**Point defects in crystals that contain tellurium and their calculated outward shift of the neighbours, maximum shift of a host atom and maximum gap near the Fermi level**

For 6 point defects in crystals that contain tellurium the table gives outward shift of the neighbours, maximum shift of a host atom and maximum gap near the Fermi level. The numbers were calculated with LDA, run in the unnamed code.

| crystal | crystal structure | defect | mean outward shift of neighbours (Å) | max. shift of a host atom (Å) | max. gap near the Fermi level (eV) |
|---|---|---|---|---|---|
| Bi3Sb3Te5Se4 | – | Se-on-Te antisite (site 5 of 5), sheet, cell of 30 atoms | 0.0 | 0.05 | 0.60 |
| ZnCd3Te4 | P-43m | Cd-on-Zn antisite, cell of 32 atoms | 0.1 | 0.15 | 0.74 |
| YBiTeO2 | I4mm | Bi vacancy, cell of 24 atoms | 0.2 | 0.21 | 1.52 |
| Mg3Cd5Te6Se2 | R3m | Cd vacancy (site 5 of 5), cell of 47 atoms | -0.1 | 0.22 | 0.95 |
| Zn3BeCd4Te8 | Pm | Zn vacancy (site 1 of 3), cell of 31 atoms | -0.2 | 0.38 | 1.05 |
| Zn2CdHg2Te5 | Cm | Te vacancy (next to 2 Hg and 2 Zn), cell of 29 atoms | -0.2 | 0.90 | 0.75 |

Maximum shift of a host atom and outward shift of the neighbours roughly move against each other: where the maximum shift of a host atom is larger, the outward shift of the neighbours is mostly smaller. Compare the Bi vacancy in YBiTeO2 and the Se-on-Te antisite in Bi3Sb3Te5Se4. The maximum shift of a host atom of the Bi vacancy in YBiTeO2 is larger (0.21 Å against 0.05 Å), but its outward shift of the neighbours is larger (0.2 Å against 0.0 Å).